Band gaps for a set of crystals of space group Pm

For this exercise I calculated the band gaps of 9 crystals of space group Pm with AM05, running VASP, and collected the results in the table below. I took crystal structures that had already been relaxed with PBEsol. The mean atomic mass in the table is not a result of the calculations. It follows from the formula alone.

| crystal | mean atomic mass (u) | band gap (eV) |
|---|---|---|
| In2Ni4CuAg | 79.48 | 0.000 |
| TiMo3Ge8 | 76.40 | 0.000 |
| In2CuAgPd4 | 103.34 | 0.000 |
| Ni4SiGe3 | 60.09 | 0.000 |
| Si7Ge9 | 53.14 | 0.202 |
| YAlGa2As4 | 69.38 | 0.233 |
| TaVO5 | 44.56 | 0.830 |
| YAlGa2P4 | 47.40 | 0.905 |
| YAlGa2N4 | 38.92 | 1.361 |

A larger band gap tends to come with a lower mean atomic mass here, although the pattern is not strict. Not every pair fits. The mean atomic mass of YAlGa2As4 is higher than that of Ni4SiGe3 (69.38 u against 60.09 u), although the band gap of YAlGa2As4 is larger (0.233 eV against 0.000 eV). Averaged over the 3 crystals that contain gallium, the band gap is 0.833 eV, against 0.172 eV for the rest. Along YAlGa2N4 1.361 eV, YAlGa2P4 0.905 eV, YAlGa2As4 0.233 eV only one element is replaced, each time by the next one down the same group, and the band gap goes down every time.